Computed densities of states near the Fermi level across crystals that contain titanium

Table of densities of states near the Fermi level, calculated with PBE in FLEUR, covering 11 crystals that contain titanium. All crystal structures had first been relaxed with PBEsol. Unlike the other columns, the mean atomic mass follows from the formula alone.

```
crystal            DOS within 0.2 eV of the Fermi level (states/eV per atom)  mean atomic mass (u)
Ti2RuC (P6_3/mmc)                                                       0.69                  52.2
TiWN (P3m1)                                                             0.40                  81.9
TiTaSi4 (Amm2)                                                          0.43                  56.9
Zr3Ti2N5 (I4/mmm)                                                       0.40                  43.9
TiVMnRu (P4mm)                                                          0.30                  63.7
Ti4CN3 (Pm-3m)                                                          0.35                  30.7
TiGe2 (Immm)                                                            0.55                  64.4
TiCo2W (P4/mmm)                                                         0.98                  87.4
TiPdSi (P4/nmm)                                                         0.73                  60.8
Ti3Ni2 (P-3m1)                                                          1.30                  52.2
Ti2NbN3 (P-3m1)                                                         0.44                  38.4
```

Of all entries, Ti3Ni2 shows the highest density of states near the Fermi level (1.30 states/eV per atom) and TiVMnRu the lowest (0.30 states/eV per atom). No clear trend links the mean atomic mass to the density of states near the Fermi level here. Split by whether they contain nitrogen: 4 crystals do, with a mean density of states near the Fermi level of 0.40 states/eV per atom, and the rest average 0.71 states/eV per atom.